# Table of transverse speed of sound and bulk modulus for crystals that contain tellurium

The 14 crystals that contain tellurium in the table are listed with their transverse speed of sound and bulk modulus. These were obtained from calculations with PBEsol in the unnamed code.

```
crystal              transverse speed of sound (km/s)  bulk modulus (GPa)
Tl2CuAgTe4 (I-4)                                 1.43                  43
OsTeSe (Pmn2_1)                                  2.84                 145
Cu2HgSnTeSeS2 (Cm)                               1.84                  64
In2TeSe (P4/mmm)                                 1.88                  52
Zn2Cd2Te3Se (P3m1)                               1.70                  46
Zn5HgTe5S (P3m1)                                 1.85                  50
Sn8Te4SeS3 (R-3m)                                2.23                  53
Zn2Hg2TeSe2S (P3m1)                              1.63                  54
Mg2TeSe (P-6m2)                                  2.40                  56
AlGaCu2Te2Se2 (C2)                               2.24                  63
Zn4TeSe2S (P3m1)                                 2.29                  62
AlGa3GeSb2Te (Cm)                                2.42                  52
Cd5HgTe6 (P3m1)                                  1.49                  41
LiInTe2 (Imma)                                   1.60                  40
```

A higher bulk modulus generally goes with a higher transverse speed of sound. An exception: Cu2HgSnTeSeS2, with a higher bulk modulus than AlGa3GeSb2Te (64 GPa against 52 GPa), has a transverse speed of sound of 1.84 km/s, which is lower than the 2.42 km/s of AlGa3GeSb2Te. Compare Sn8Te4SeS3 and Zn2Hg2TeSe2S: bulk modulus 53 GPa and 54 GPa, transverse speed of sound 2.23 km/s and 1.63 km/s. The first pair is close, the second is not. The bulk modulus ranges from 40 GPa for LiInTe2 to 145 GPa for OsTeSe.